Calculated mean nearest-neighbour distance and density of states near the Fermi level of films that contain sulfur

The table below lists the mean nearest-neighbour distance and density of states near the Fermi level of 9 films that contain sulfur, calculated with PBE in CP2K.

```
crystal,crystal structure,film,mean nearest-neighbour distance (Å),DOS within 0.2 eV of the Fermi level (states/eV per atom)
Ni3S2(10-11),R32,4.1 Å,2.2176,0.786
Pt3Te4S2(10-10),–,"10 Å, S at the surface",2.5923,0.764
NiS(10-10),NiAs type,14.9 Å,2.3516,0.736
ZrTiV2S4(010),–,"12 Å, Zr at the surface",2.3735,0.711
TiVS2(010),–,"12 Å, Ti at the surface",2.3378,0.697
Ta10B2C3S5(11-20),–,"8 Å, B at the surface",2.2505,0.577
Nb3W3S2O10(100),–,"11 Å, S at the surface",2.0333,0.501
Ta3W3S2O10(100),–,"10 Å, S at the surface",2.0453,0.448
Cr5S4O6(001),–,"7 Å, S at the surface",1.8887,0.334
```

Mean nearest-neighbour distance and density of states near the Fermi level tend to rise together here, with some exceptions. Compare ZrTiV2S4(010) with Ni3S2(10-11). The mean nearest-neighbour distance of ZrTiV2S4(010) is larger (2.3735 Å against 2.2176 Å), yet its density of states near the Fermi level (0.711 states/eV per atom) is lower than that of Ni3S2(10-11) (0.786 states/eV per atom). For the 3 entries that contain oxygen, the mean density of states near the Fermi level comes to 0.428 states/eV per atom. For the rest it is 0.712 states/eV per atom.